Magnesium-doped crystals: change in volume per atom, substitution energy and distance to the site's neighbours

For each of 10 magnesium-doped crystals, the table shows the change in volume per atom, substitution energy and distance to the site's neighbours. These are calculated values (PET-OMat-S, UPET).

| crystal | crystal structure | defect | change in volume (%) | substitution energy (eV) | mean distance to neighbours (Å) |
|---|---|---|---|---|---|
| PbTe | rock salt | Mg-doped, cell of 32 atoms | -1.72 | -0.6 | 3.11 |
| Ti2InC | P6_3/mmc | Mg-doped, cell of 32 atoms | 0.12 | 0.7 | 3.11 |
| LuInAu2 | Heusler | Mg-doped, cell of 32 atoms | -0.28 | -0.7 | 2.87 |
| NbAu3Te4 | P-43m | Mg-doped, cell of 32 atoms | 0.86 | -0.8 | 2.78 |
| Al2SbAs | R3m | Mg-doped, cell of 28 atoms | 1.00 | -0.1 | 2.70 |
| Cu | fcc | Mg-doped, cell of 27 atoms | 1.72 | -0.1 | 2.60 |
| Al3Ga3As4P2 | P3m1 | Mg-doped, cell of 36 atoms | 1.05 | 0.4 | 2.56 |
| Au2PbP2 | Cmcm | Mg-doped, cell of 30 atoms | 0.56 | 0.0 | 2.54 |
| CuAgS | Pnma | Mg-doped, cell of 24 atoms | 4.32 | -1.0 | 2.42 |
| AlGa2InO6 | R3 | Mg-doped, cell of 40 atoms | 1.56 | 1.9 | 2.09 |

The range of substitution energy runs from -1.0 eV for Mg-doped CuAgS up to 1.9 eV for Mg-doped AlGa2InO6. The distance to the site's neighbours and the substitution energy show no clear relation in this table. The 3 crystals that contain aluminium have a mean substitution energy of 0.7 eV, the rest one of -0.4 eV. Each defect is neutral, and any atom that is added or removed comes from or goes to the pure element.